The table below lists the static permittivity, band gap and density of 7 crystals that contain strontium, all calculated with r2SCAN+D3(BJ) in the unnamed code.

```
crystal    structure  static relative permittivity  band gap (eV)  density (g/cm³)
BaSrTe2       P4/mmm                         11.40          2.021             4.95
Sr2SiGeO6      Fm-3m                         18.43          2.226             6.01
Ba2SrO3         Cmcm                         18.77          3.062             5.95
BaSr2O3         Cmcm                         15.94          3.186             5.58
BaSr5O6        P-62m                         14.39          3.354             5.37
SrO        rock salt                         16.34          3.795             5.07
SrCl2       fluorite                          7.06          5.985             3.13
```

Of the crystals listed, Ba2SrO3 has the highest static permittivity (18.77), while the lowest static permittivity belongs to SrCl2 (7.06). On the whole, the static permittivity follows the density, with crystals of higher density mostly showing a higher static permittivity. The trend does not hold for every pair. For Sr2SiGeO6 the density is 6.01 g/cm³, higher than the 5.95 g/cm³ of Ba2SrO3, but the static permittivity of Sr2SiGeO6 is 18.43, which is lower than the 18.77 found for Ba2SrO3.